### Calculated density and mean nearest-neighbour distance across crystals that contain silicon

Here are 15 crystals that contain silicon with their density and mean nearest-neighbour distance. None of these numbers were measured. They come from r2SCAN+rVV10 calculations run in the unnamed plane-wave code. Unlike the other values, the mean atomic mass is fixed by the formula alone.

| crystal | structure | mean atomic mass (u) | density (g/cm³) | mean nearest-neighbour distance (Å) |
|---|---|---|---|---|
| ZrHfSi2S2 | P4mm | 65.00 | 6.45 | 2.5972 |
| LaIr3Si2 | P6/mmm | 128.62 | 12.82 | 2.5768 |
| TiTaSi | P-62m | 85.63 | 9.15 | 2.5625 |
| TiSi2 | Cmcm | 34.68 | 4.09 | 2.4861 |
| SiSn | P-6m2 | 73.40 | 4.53 | 2.4798 |
| PtRu3Si3Ge | Pm | 81.90 | 9.74 | 2.4292 |
| CuPdSi3Ge | R3m | 54.48 | 5.74 | 2.4269 |
| NiRuSi4 | P4/mmm | 45.35 | 5.46 | 2.3478 |
| Co7PtSiGe7 | Cm | 71.51 | 9.14 | 2.3161 |
| Al3Co4Si | R3 | 43.10 | 6.30 | 2.3099 |
| Co3RuSi8 | C2/m | 41.88 | 5.34 | 2.3020 |
| Si4Ge4Sn3C3 | R3m | 56.79 | 5.16 | 2.2082 |
| Hf3Si4Ge4C3 | R3m | 69.60 | 6.90 | 2.1801 |
| MgSiN2 | R3m | 20.10 | 3.11 | 1.7772 |
| SiGeN2O | Cm | 28.95 | 3.80 | 1.6958 |

LaIr3Si2 has the highest density in the table, at 12.82 g/cm³. MgSiN2 has the lowest, at 3.11 g/cm³. Sort the crystals by density, and the mean atomic mass mostly climbs along with it. The tendency does not hold for Al3Co4Si and SiSn. With 6.30 g/cm³ against 4.53 g/cm³, Al3Co4Si has the higher density, but with 43.10 u against 73.40 u, its mean atomic mass is lower. More room per atom explains the result. At 26.879 Å³, the atoms of SiSn have more space than those of Al3Co4Si, at 11.356 Å³. This outweighs their greater mass and makes SiSn the less dense crystal.